**Table of density of states near the Fermi level and mean nearest-neighbour distance for crystals of space group P-62m**

For 9 crystals of space group P-62m, I calculated the density of states near the Fermi level and mean nearest-neighbour distance with PBE in VASP 6.6.1. The results are in the table below.

```
crystal      DOS within 0.2 eV of the Fermi level (states/eV per atom)  mean nearest-neighbour distance (Å)
TaC                                                              0.636                                2.171
Hf3Co3Si2Ge                                                      0.640                                2.515
NbRuB                                                            0.647                                2.364
Zr3Co3Si2Ge                                                      0.690                                2.541
ZrNiCu                                                           0.749                                2.549
Ti3Co3Si2Ge                                                      0.776                                2.418
Zr6VTe2                                                          0.912                                2.855
Cs3NbAl2Si3                                                      0.963                                3.004
PrPtSn                                                           1.708                                2.938
```

In the table, PrPtSn has the highest density of states near the Fermi level and TaC the lowest density of states near the Fermi level, with values of 1.708 states/eV per atom and 0.636 states/eV per atom respectively. There is a general tendency for the density of states near the Fermi level to be higher where the mean nearest-neighbour distance is larger. This does not hold for Zr3Co3Si2Ge and Ti3Co3Si2Ge. The mean nearest-neighbour distance of Zr3Co3Si2Ge is larger, at 2.541 Å against 2.418 Å, but its density of states near the Fermi level is lower, at 0.690 states/eV per atom against 0.776 states/eV per atom. Down the group, the density of states near the Fermi level becomes smaller at each step, as the series Ti3Co3Si2Ge 0.776 states/eV per atom, Zr3Co3Si2Ge 0.690 states/eV per atom, Hf3Co3Si2Ge 0.640 states/eV per atom shows.